Films that contain sulfur compared by ionisation energy, surface energy and band gap

Calculations with PBE, run in GPAW, provide the ionisation energy, surface energy and band gap of the 12 films that contain sulfur in the table below.

```json
[
  {"crystal": "HfSnS4(110)", "crystal structure": "Imma", "film": "7.8 Å", "ionisation energy (eV)": 6.21, "surface energy (J/m²)": 0.354, "band gap (eV)": 0.8},
  {"crystal": "As2Te2S(010)", "crystal structure": "C2/m", "film": "3.9 Å", "ionisation energy (eV)": 5.16, "surface energy (J/m²)": 0.105, "band gap (eV)": 1.0},
  {"crystal": "BiSbTe2S(010)", "crystal structure": "C2/m", "film": "4.2 Å", "ionisation energy (eV)": 5.08, "surface energy (J/m²)": 0.113, "band gap (eV)": 1.4},
  {"crystal": "Zn2CdHgS4(11-20)", "crystal structure": "P3m1", "film": "10.0 Å", "ionisation energy (eV)": 5.89, "surface energy (J/m²)": 0.236, "band gap (eV)": 1.5},
  {"crystal": "ScInS3(010)", "crystal structure": "Cm", "film": "7.6 Å", "ionisation energy (eV)": 6.40, "surface energy (J/m²)": 0.396, "band gap (eV)": 1.5},
  {"crystal": "CdS(110)", "crystal structure": "zinc blende", "film": "6.3 Å", "ionisation energy (eV)": 5.89, "surface energy (J/m²)": 0.383, "band gap (eV)": 1.7},
  {"crystal": "ZnHgS2(11-20)", "crystal structure": "P3m1", "film": "6.0 Å", "ionisation energy (eV)": 6.02, "surface energy (J/m²)": 0.215, "band gap (eV)": 1.8},
  {"crystal": "Zn2TeS(11-20)", "crystal structure": "R3m", "film": "8.2 Å", "ionisation energy (eV)": 5.51, "surface energy (J/m²)": 0.180, "band gap (eV)": 1.8},
  {"crystal": "Zn3Se2S(10-10)", "crystal structure": "P6_3mc", "film": "6.9 Å", "ionisation energy (eV)": 5.72, "surface energy (J/m²)": 0.288, "band gap (eV)": 1.9},
  {"crystal": "Cd4Se3S(010)", "crystal structure": "Cm", "film": "4.3 Å", "ionisation energy (eV)": 5.96, "surface energy (J/m²)": 0.211, "band gap (eV)": 2.2},
  {"crystal": "MgZn2CdS4(11-20)", "crystal structure": "P3m1", "film": "4.0 Å", "ionisation energy (eV)": 6.31, "surface energy (J/m²)": 0.314, "band gap (eV)": 2.9},
  {"crystal": "BeS(110)", "crystal structure": "zinc blende", "film": "10.3 Å", "ionisation energy (eV)": 6.51, "surface energy (J/m²)": 0.620, "band gap (eV)": 2.9}
]
```

When we move to crystals whose ionisation energy is higher, the surface energy mostly becomes higher too. Compare Cd4Se3S(010) with Zn3Se2S(10-10): the ionisation energy is 5.96 eV for Cd4Se3S(010) and 5.72 eV for Zn3Se2S(10-10), while the surface energy is 0.211 J/m² and 0.288 J/m². So the crystal with the higher ionisation energy here has the lower surface energy.

The comparison of ZnHgS2(11-20) with CdS(110) shows the same kind of departure. With 6.02 eV against 5.89 eV, ZnHgS2(11-20) has the higher ionisation energy, but its surface energy of 0.215 J/m² is lower than that of CdS(110), which is 0.383 J/m². Of all entries, BeS(110) has the highest ionisation energy, at 6.51 eV, and BiSbTe2S(010) the lowest ionisation energy, at 5.08 eV. The 3 crystals that contain tellurium have a mean ionisation energy of 5.25 eV, the others a mean of 6.10 eV.